### Selected crystals that contain germanium: calculated volume per atom and density of states near the Fermi level

Values of volume per atom and density of states near the Fermi level are given for 10 crystals that contain germanium. They were obtained from PBEsol calculations run in GPAW 26.7.0.

```
crystal    structure  volume per atom (Å³)  DOS within 0.2 eV of the Fermi level (states/eV per atom)
CoNiGe2       P4/mmm                  12.2                                                        0.7
SiGe2Sn          R3m                  24.9                                                        0.1
GeSnPbC          R3m                  23.4                                                        0.2
Zr2TaGe2      P4/mbm                  17.9                                                        0.4
W2GeC       P6_3/mmc                  13.2                                                        0.5
TaSi3Ge3C         Cm                  18.6                                                        0.4
LaCrGe3     P6_3/mmc                  18.4                                                        0.3
Ge2C        I4_1/amd                  15.3                                                        0.2
RuMoGe2         P2_1                  14.6                                                        0.7
CuGe2         I4/mmm                  16.0                                                        0.4
```

The table shows a broad inverse relation between volume per atom and density of states near the Fermi level: a larger volume per atom usually accompanies a lower density of states near the Fermi level. A deviation: TaSi3Ge3C has volume per atom 18.6 Å³ and density of states near the Fermi level 0.4 states/eV per atom, while Ge2C has volume per atom 15.3 Å³ and density of states near the Fermi level 0.2 states/eV per atom. Although the volume per atom of TaSi3Ge3C is larger, its density of states near the Fermi level is higher. No crystal in the table exceeds SiGe2Sn in volume per atom (24.9 Å³), and none falls below CoNiGe2 (12.2 Å³).